## Computed volume per atom, density and band gap for crystals of space group Cm

For 8 crystals of space group Cm, we calculated the volume per atom, density and band gap with PBEsol in VASP 6.6.1, and the results are collected in the table below.

```
crystal       volume per atom (Å³)  density (g/cm³)  band gap (eV)
Ge6TeSe5                    22.678              5.8           0.28
Ga2CdSnSb4                  31.398              5.7           0.00
Al2InSbP2                   24.625              4.0           0.97
Cd5PbTeSe3S2                29.453              5.6           0.65
Ta4Nb2C3                    13.651             12.8           0.00
WSiGe                       14.145             11.1           0.00
Hf2Ta3CN4                   10.959             14.7           0.00
YSc5InN7                    11.845              5.3           0.35
```

There is a clear tendency for the density to be lower in crystals whose band gap is larger. For Ge6TeSe5 and Ga2CdSnSb4, the trend does not hold: the band gap is 0.28 eV for Ge6TeSe5 and 0.00 eV for Ga2CdSnSb4, whereas the density is 5.8 g/cm³ and 5.7 g/cm³, respectively, so the density of Ge6TeSe5 is higher.